**The density of states near the Fermi level, change in volume per atom and distance to the site's neighbours of point defects in crystals that contain aluminium**

For 12 point defects in crystals that contain aluminium, the density of states near the Fermi level, change in volume per atom and distance to the site's neighbours were computed with PBEsol in the unnamed code, and the results appear in the table.

| crystal | crystal structure | defect | DOS within 0.4 eV of the Fermi level (states/eV per atom) | change in volume (%) | mean distance to neighbours (Å) |
|---|---|---|---|---|---|
| TiAl2W3C2 | P-3m1 | 25% O | 0.50 | -1.3 | 2.189 |
| Al4CuAu | Cmme | 12.5% Cd | 0.38 | 2.8 | 3.003 |
| Al3CoNi2 | P-3m1 | 16.7% Au | 0.57 | 3.9 | 2.607 |
| Ti4AlRu5 | P4/mmm | 12.5% Hf | 0.31 | 1.8 | 2.845 |
| ThAl8Pd4 | I4/mmm | 25% Zn | 0.32 | 0.3 | 2.696 |
| Ba3Al3Ga2 | P6_3/mmc | Cu-doped, cell of 32 atoms | 0.48 | -0.4 | 2.486 |
| Al2Pt | antifluorite | 25% Zn | 0.35 | 0.2 | 2.580 |
| ZnAlCu12Bi2 | P-6m2 | 16.7% Pb | 0.30 | -0.5 | 2.708 |
| Zr3Al4C6 | R-3m | 16.7% P | 0.21 | 6.5 | 2.607 |
| Al6Ni3PtRu2 | P4/mmm | 16.7% Ge | 0.43 | 1.3 | 2.793 |
| Mn2Al | I4/mmm | Co-doped, cell of 27 atoms | 0.84 | -0.1 | 2.422 |
| AlMo3C2 | P6_3/mmc | 25% Pb | 0.68 | 2.6 | 3.060 |

The highest density of states near the Fermi level belonged to Co-doped Mn2Al (0.84 states/eV per atom), the lowest to Zr3Al4C6 with 16.7% P (0.21 states/eV per atom). There was no obvious pattern connecting the distance to the site's neighbours to the density of states near the Fermi level in this set.